**Minimum direct gap, ionisation energy and electron affinity for a set of films that contain oxygen**

We calculated minimum direct gap, ionisation energy and electron affinity for 8 films that contain oxygen with PBE. SIESTA was used for all runs. The results are listed below. Relaxation of the structures was done earlier with r2SCAN, not with the method used here.

```
crystal         crystal structure    film  minimum direct gap (eV)  ionisation energy (eV)  electron affinity (eV)
Ba2TaBiO6(010)               C2/m   6.1 Å                    3.119                    4.87                     1.8
ZrHfO4(001)               P-42_1m  12.9 Å                    3.548                    5.39                     1.8
HfSnO4(010)                P2_1/c   9.6 Å                    2.447                    7.64                     5.2
HfTiO4(100)                  Pmma   3.9 Å                    2.944                    6.85                     4.1
Ca2PbO4(010)                 Pbam   4.9 Å                    1.897                    4.62                     2.8
NaBrO3(001)                 P2_13   6.7 Å                    4.470                    6.46                     2.0
ScAlO3(11-20)                 R3c  10.1 Å                    3.869                    6.53                     2.7
HfSiO4(010)                  Cmmm  13.1 Å                    1.597                    7.10                     5.5
```

Crystals with a larger minimum direct gap mostly have a smaller electron affinity. An exception: ScAlO3(11-20) has a larger minimum direct gap than Ba2TaBiO6(010) (3.869 eV against 3.119 eV), yet its electron affinity of 2.7 eV is larger than the 1.8 eV of Ba2TaBiO6(010). Of all crystals listed, NaBrO3(001) has the largest minimum direct gap (4.470 eV) and HfSiO4(010) the smallest (1.597 eV).